This table brings together 6 films with (110) faces and reports their surface energy, electron affinity and mean nearest-neighbour distance, which we compute with PBEsol+D3(BJ) in SIESTA.

| crystal | crystal structure | film | surface energy (J/m²) | electron affinity (eV) | mean nearest-neighbour distance (Å) |
|---|---|---|---|---|---|
| HgS(110) | zinc blende | 16.7 Å | 0.53 | 5.2 | 2.4944 |
| ZnSe(110) | zinc blende | 12.0 Å | 0.74 | 3.9 | 2.4212 |
| MgZnO2(110) | P4/mmm | 12.7 Å | 1.55 | 2.8 | 2.1029 |
| ZnO(110) | rock salt | 9.0 Å | 2.44 | 4.8 | 2.0525 |
| MgO(110) | rock salt | 9.0 Å | 3.04 | 2.3 | 2.0410 |
| CaSO4(110) | F-43m | 6.0 Å | 0.19 | 2.1 | 1.6204 |

At the top of the range in electron affinity stands HgS(110) with 5.2 eV. At the bottom stands CaSO4(110) with 2.1 eV. The mean nearest-neighbour distance and the electron affinity mostly rise together in this table. One exception involves ZnSe(110) and ZnO(110). Although ZnSe(110) has the larger mean nearest-neighbour distance, with 2.4212 Å against 2.0525 Å, its electron affinity of 3.9 eV is smaller than that of ZnO(110), 4.8 eV. The mean nearest-neighbour distance hardly separates ZnO(110) from MgO(110), at 2.0525 Å and 2.0410 Å, while the electron affinity does, at 4.8 eV and 2.3 eV.